Table of degree of spin polarisation near the Fermi level, volume per atom, density and maximum atomic spin moment for crystals that contain nickel

In the table I have put together the degree of spin polarisation near the Fermi level, volume per atom, density and maximum atomic spin moment of 14 crystals that contain nickel. I calculated every value myself in the unnamed plane-wave code at the PBEsol level.

| crystal | degree of spin polarisation (%) | volume per atom (Å³) | density (g/cm³) | max. spin moment of an atom (μB) |
|---|---|---|---|---|
| LaDyNi2C4 (Amm2) | 69.9 | 12.60 | 7.688 | 4.70 |
| Mn3FeNiPd3 (Imm2) | 59.7 | 13.46 | 9.233 | 3.65 |
| MnAlNiIr (Pmmm) | 11.8 | 12.74 | 10.844 | 3.42 |
| Mn2Ni3Cu3 (P4mm) | 25.5 | 11.34 | 8.726 | 3.35 |
| Mn2Ni5Pt (P4/mmm) | 10.3 | 11.48 | 10.823 | 3.13 |
| Mn2Ni3Ir3 (P4mm) | 18.4 | 12.19 | 14.683 | 2.73 |
| FeNi (Pmma) | 49.5 | 10.78 | 8.826 | 2.52 |
| Fe2Ni5 (R-3m) | 55.3 | 10.60 | 9.066 | 2.36 |
| Co2Ni2Ag (R-3m) | 73.9 | 11.79 | 9.662 | 1.73 |
| Ni7Ru (Fm-3m) | 44.5 | 10.82 | 9.822 | 0.78 |
| Ni3Au2 (R-3m) | 70.9 | 13.36 | 14.171 | 0.64 |
| FeNi3B4 (Pm) | 7.4 | 7.78 | 7.337 | 0.58 |
| Ni2Pt3Ir5 (Cm) | 8.8 | 13.72 | 20.143 | 0.29 |
| AlNi3 (P6_3/mmc) | 41.6 | 10.92 | 7.723 | 0.18 |

As far as this table shows, the maximum atomic spin moment does not follow the degree of spin polarisation near the Fermi level in any obvious way. The degree of spin polarisation near the Fermi level ranges from 7.4 % for FeNi3B4 to 73.9 % for Co2Ni2Ag. I found that LaDyNi2C4 and Ni3Au2 are very close in degree of spin polarisation near the Fermi level, with 69.9 % and 70.9 %, while the maximum atomic spin moment is 4.70 μB for the first and 0.64 μB for the second.